We calculated the minimum direct gap and ionisation energy of 11 films that contain zinc with PBEsol, using VASP, and list them in the following table.

| crystal | crystal structure | film | minimum direct gap (eV) | ionisation energy (eV) |
|---|---|---|---|---|
| Mg5Zn2O7(001) | C2/m | 13.2 Å | 2.66 | 4.516 |
| ZnGeN2(11-20) | R3m | 6.4 Å | 0.79 | 5.647 |
| HfZnO3(11-20) | R3c | 10.6 Å | 2.93 | 6.770 |
| Zn2BeSeS2(11-20) | P3m1 | 3.7 Å | 3.22 | 6.243 |
| LaZnAgAs2(11-20) | P3m1 | 6.4 Å | 0.52 | 3.987 |
| Zn2GeSnAs4(100) | I-4 | 11.5 Å | 0.60 | 5.015 |
| ZnIn4P4S(11-20) | R3m | 8.2 Å | 1.29 | 5.287 |
| MgZn5O6(10-10) | P31m | 4.9 Å | 1.91 | 6.193 |
| MgZnSeS(11-20) | P3m1 | 10.0 Å | 2.46 | 6.025 |
| Zn3TeS2(10-10) | – | 10 Å, Te at the surface | 0.84 | 4.354 |
| MgZn3CdSe5(100) | Imm2 | 4.1 Å | 2.18 | 5.750 |

Crystals with a higher ionisation energy tend to have a larger minimum direct gap as well. Exceptions exist. One is ZnGeN2(11-20), whose ionisation energy of 5.647 eV is higher than the 4.516 eV of Mg5Zn2O7(001), while its minimum direct gap of 0.79 eV is smaller than the 2.66 eV of Mg5Zn2O7(001). ZnGeN2(11-20) and MgZn3CdSe5(100) have nearly the same ionisation energy, 5.647 eV and 5.750 eV, but their minimum direct gap differs clearly, 0.79 eV against 2.18 eV.